Calculated ionisation energy, band gap and electron affinity of films that contain arsenic

Using GPAW with r2SCAN, the ionisation energy, band gap and electron affinity were calculated for 13 films that contain arsenic, and the results are gathered in the table. The crystal structures had been relaxed beforehand with PBEsol.

| crystal | crystal structure | film | ionisation energy (eV) | band gap (eV) | electron affinity (eV) |
|---|---|---|---|---|---|
| GaInAsP(11-20) | P3m1 | 6.1 Å | 5.5 | 1.03 | 4.5 |
| GaAs(11-20) | wurtzite | 4.0 Å | 5.8 | 2.05 | 3.7 |
| CuAsS(010) | Pnma | 5.6 Å | 5.1 | 1.07 | 4.0 |
| GaAlAs2(11-20) | P3m1 | 10.0 Å | 5.6 | 1.63 | 3.9 |
| AlGa2SbAs2(11-20) | P3m1 | 4.1 Å | 5.5 | 1.82 | 3.6 |
| AlAs(110) | – | 14 Å, As at the surface | 5.6 | 1.15 | 4.5 |
| Al5InAs6(010) | Cm | 6.1 Å | 5.6 | 0.54 | 5.0 |
| AlGaAsN(11-20) | P3m1 | 7.0 Å | 5.1 | 1.32 | 3.8 |
| Al2Ga3AsP4(010) | Cm | 7.8 Å | 5.7 | 1.52 | 4.2 |
| In2SbAs(11-20) | P3m1 | 8.9 Å | 5.1 | 1.29 | 3.8 |
| AlGa2As3(010) | Imm2 | 6.0 Å | 5.5 | 0.51 | 5.0 |
| Al2GaAs3(010) | Imm2 | 12.1 Å | 5.5 | 1.31 | 4.1 |
| Al3As2P(11-20) | P3m1 | 7.9 Å | 5.8 | 1.50 | 4.3 |

The electron affinity and the band gap tend to run counter to each other, with a larger electron affinity generally accompanied by a smaller band gap. Al2Ga3AsP4(010) does not fit this tendency: its electron affinity is larger than that of In2SbAs(11-20) (4.2 eV against 3.8 eV), yet its band gap is larger (1.52 eV against 1.29 eV).